# Computed effective electron mass and effective hole mass of crystals that contain phosphorus

I calculated the effective electron mass and effective hole mass of 11 crystals that contain phosphorus with PBE in CP2K. The results are in the table. The geometries come from a prior relaxation with PBEsol.

\begin{tabular}{lrr}
\hline
crystal & electron mass (mₑ) & hole mass (mₑ) \\
\hline
BPS4 (I-4) & 1.903 & 0.56 \\
B2PN (Cm) & 0.471 & 0.40 \\
LiPN2 (I-42d) & 0.451 & 1.25 \\
TaNb2PO10 (P4mm) & 0.373 & 1.50 \\
Al3InAs2P2 (R3m) & 0.342 & 0.27 \\
Al2AsP (R3m) & 0.319 & 0.28 \\
Ga3InP4 (R3m) & 0.114 & 0.23 \\
AlGa7As5P3 (Pm) & 0.073 & 0.15 \\
Ga5SbAs2P2 (I-4m2) & 0.047 & 0.11 \\
Ga3InTl2P6 (P-4m2) & 0.038 & 0.08 \\
AlGaIn4As4P2 (P1) & 0.034 & 0.08 \\
\hline
\end{tabular}

On the whole, the effective electron mass is larger where the effective hole mass is larger. An exception is TaNb2PO10: its effective hole mass is larger than that of BPS4 (1.50 mₑ against 0.56 mₑ), yet its effective electron mass is smaller (0.373 mₑ against 1.903 mₑ).